## Table of mean nearest-neighbour distance, formation energy and density for crystals of space group I4/mmm

Here we collect 9 crystals of space group I4/mmm. For each, the mean nearest-neighbour distance, formation energy and density were calculated with MS-B86bl, using VASP.

| crystal | mean nearest-neighbour distance (Å) | formation energy (eV/atom) | density (g/cm³) |
|---|---|---|---|
| Al3Cu4 | 2.52 | -0.203 | 6.1 |
| Sn3Te2Se | 3.06 | -0.273 | 6.3 |
| Ti3Cu4 | 2.58 | -0.163 | 6.9 |
| In8CoCuPd2 | 2.69 | -0.212 | 8.3 |
| Nb3Cu4 | 2.61 | 0.142 | 8.7 |
| Ag8Sn | 2.89 | -0.023 | 10.2 |
| Tl4Bi3Sb | 3.37 | 0.015 | 10.7 |
| Ta3Cu4 | 2.59 | 0.068 | 13.3 |
| Au8Sn | 2.90 | -0.025 | 17.7 |

There is a general tendency for the density to be higher in crystals whose formation energy is higher. Compare Nb3Cu4 with Au8Sn. Although the formation energy of Nb3Cu4 (0.142 eV/atom) is higher than that of Au8Sn (-0.025 eV/atom), the density of Nb3Cu4 (8.7 g/cm³) is lower than that of Au8Sn (17.7 g/cm³). The density ranges from 6.1 g/cm³ for Al3Cu4 up to 17.7 g/cm³ for Au8Sn.